### Crystals that contain oxygen and their band gap and effective hole mass

Listed here are 12 crystals that contain oxygen with their band gap and effective hole mass. All values were calculated with PBE in CP2K 2026.2.

<table>
<tr><th>crystal</th><th>structure</th><th>band gap (eV)</th><th>hole mass (mₑ)</th></tr>
<tr><td>Ca3P2O8</td><td>R-3m</td><td>5.4</td><td>2.12</td></tr>
<tr><td>CaBHO3</td><td>P2_1/c</td><td>4.9</td><td>3.07</td></tr>
<tr><td>Ba2SrZr2SnO9</td><td>P3m1</td><td>3.9</td><td>1.20</td></tr>
<tr><td>Lu2YAl3O9</td><td>Cmmm</td><td>3.0</td><td>0.75</td></tr>
<tr><td>La2YAlO6</td><td>P3m1</td><td>2.6</td><td>4.69</td></tr>
<tr><td>NaO</td><td>Immm</td><td>1.9</td><td>2.92</td></tr>
<tr><td>NaSc2NbO6</td><td>P4mm</td><td>1.9</td><td>1.67</td></tr>
<tr><td>In2SiGeO7</td><td>Pm</td><td>1.6</td><td>4.81</td></tr>
<tr><td>TaAg2SbO6</td><td>R-3</td><td>1.4</td><td>2.10</td></tr>
<tr><td>LaSc2FeO6</td><td>R32</td><td>1.0</td><td>1.23</td></tr>
<tr><td>Cd2GeSnO6</td><td>R3</td><td>0.5</td><td>2.10</td></tr>
<tr><td>Ba4Nb2AlFeO12</td><td>Amm2</td><td>0.5</td><td>1.44</td></tr>
</table>

The effective hole mass and the band gap show no clear relation in this table. For Ca3P2O8 and Cd2GeSnO6, the effective hole mass is nearly identical (2.12 mₑ, 2.10 mₑ), while the band gap is 5.4 eV and 0.5 eV respectively. Whether every crystal listed here can actually be made is not something these calculations reveal, and some are known only on paper.